## Work function, mean nearest-neighbour distance and net spin moment per atom of films that contain ruthenium

For 8 films that contain ruthenium, we calculated the work function, mean nearest-neighbour distance and net spin moment per atom with PBEsol, using the unnamed plane-wave code. The results are collected in the table below.

```
crystal,crystal structure,film,work function (eV),mean nearest-neighbour distance (Å),net moment per atom (μB)
CoRu(001),Cmcm,5.9 Å,5.2,2.40,0.59
Mn5Fe3Ru2B10(100),–,"7 Å, Ru at the surface",5.0,1.94,0.76
Fe3NiRu(100),–,"12 Å, Ru at the surface",4.8,2.40,1.58
Ta10CoRuMo8(110),–,"9 Å, Ru at the surface",4.7,2.66,0.04
CoRu2Sn(110),Heusler,6.5 Å,4.7,2.56,0.51
Co3Ni2Ru(11-20),P3m1,7.6 Å,4.6,2.38,1.09
Co3Ru4(11-20),R-3m,3.9 Å,4.5,2.39,0.59
LiZn2Ru(100),–,"7 Å, Li at the surface",3.6,2.52,0.06
```

- Crystals with a larger mean nearest-neighbour distance tend to have a smaller net spin moment per atom, although the trend is not strict.
- An example that departs from the trend is Fe3NiRu(100). Its mean nearest-neighbour distance of 2.40 Å lies above the 1.94 Å of Mn5Fe3Ru2B10(100), yet its net spin moment per atom is larger: 1.58 μB against 0.76 μB.
- Although the mean nearest-neighbour distance of Fe3NiRu(100) (2.40 Å) is close to that of Co3Ru4(11-20) (2.39 Å), their net spin moments per atom differ clearly, at 1.58 μB and 0.59 μB.
- The largest mean nearest-neighbour distance in the table belongs to Ta10CoRuMo8(110) (2.66 Å), and the smallest to Mn5Fe3Ru2B10(100) (1.94 Å).